## Calculated band gap, volume per atom and elastic constant C12 of crystals of four elements

The table below lists the band gap, volume per atom and elastic constant C12 of 11 crystals of four elements, calculated with PBEsol in VASP. As a rule, PBEsol gives band gaps below the measured ones.

| crystal | structure | band gap (eV) | volume per atom (Å³) | C12 (GPa) |
|---|---|---|---|---|
| CsGeBrCl2 | P4/mmm | 0.311 | 29.9 | 16.10 |
| GaHgSbS | R3m | 0.000 | 27.0 | 33.87 |
| Cd2HgSeS2 | I-4m2 | 0.266 | 26.2 | 36.39 |
| Cs2AlCuCl6 | P-3m1 | 2.227 | 26.1 | 10.39 |
| Mg2GaCuSe4 | I-42m | 0.953 | 23.8 | 50.27 |
| Al4SbAs2P | I-42m | 1.076 | 23.7 | 52.74 |
| MgZr2As3Cl | P4/mmm | 0.000 | 21.6 | 91.48 |
| B4Sb2AsP | I-42m | 0.622 | 15.1 | 70.70 |
| In2NiCu2Au | P3m1 | 0.000 | 15.1 | 123.79 |
| Ba2FeWO6 | Fm-3m | 0.000 | 13.0 | 113.90 |
| MgSc4ZnO8 | F-43m | 3.537 | 11.8 | 119.69 |

By and large, volume per atom decreases as elastic constant C12 increases across these crystals. Compare GaHgSbS with Cs2AlCuCl6. The elastic constant C12 of GaHgSbS is higher (33.87 GPa against 10.39 GPa), yet its volume per atom (27.0 Å³) is larger than that of Cs2AlCuCl6 (26.1 Å³). The highest elastic constant C12 in the table belongs to In2NiCu2Au (123.79 GPa), the lowest to Cs2AlCuCl6 (10.39 GPa). Splitting the table, the 3 crystals that contain chlorine average 39.32 GPa in elastic constant C12, while the remaining ones average 75.17 GPa.